This table covers 7 point defects in crystals that contain strontium. For each, it gives the distance to the site's neighbours, change in volume per atom and density of states near the Fermi level. We calculated them with PBEsol in SIESTA 5.4.2.

| crystal | crystal structure | defect | mean distance to neighbours (Å) | change in volume (%) | DOS within 0.4 eV of the Fermi level (states/eV per atom) |
|---|---|---|---|---|---|
| Sr2HfRuO6 | I4/m | 8.33% N | 1.9677 | 0.19 | 0.4 |
| Sr2RuSnO6 | I4/m | 16.7% N | 1.9910 | 0.68 | 0.5 |
| BaSrNb2O6 | P4/mmm | 8.33% F | 2.1499 | 1.37 | 0.3 |
| BaSrSi4 | P2/m | K-doped, cell of 24 atoms | 3.2264 | 0.06 | 0.3 |
| Sr2AsH | P4/mmm | Te-doped, −1% biaxial strain in the (001) plane, cell of 32 atoms | 3.3593 | 0.15 | 0.1 |
| SrAg2 | Imma | 12.5% La | 3.5121 | -0.61 | 0.5 |
| SrLi2 | cubic Laves | Na-doped, cell of 48 atoms | 3.7690 | -1.16 | 0.8 |

There is an inverse trend between the distance to the site's neighbours and the change in volume per atom. Crystals with a larger distance to the site's neighbours mostly show a smaller change in volume per atom. An exception is BaSrNb2O6 with 8.33% F. Its distance to the site's neighbours of 2.1499 Å is larger than the 1.9677 Å of Sr2HfRuO6 with 8.33% N. Its change in volume per atom of 1.37 % is larger than the 0.19 % of Sr2HfRuO6 with 8.33% N. The distance to the site's neighbours is largest for Na-doped SrLi2, at 3.7690 Å. It is smallest for Sr2HfRuO6 with 8.33% N, at 1.9677 Å. The mean distance to the site's neighbours is 2.0362 Å for the 3 crystals that contain oxygen. It is 3.4667 Å for the remaining ones.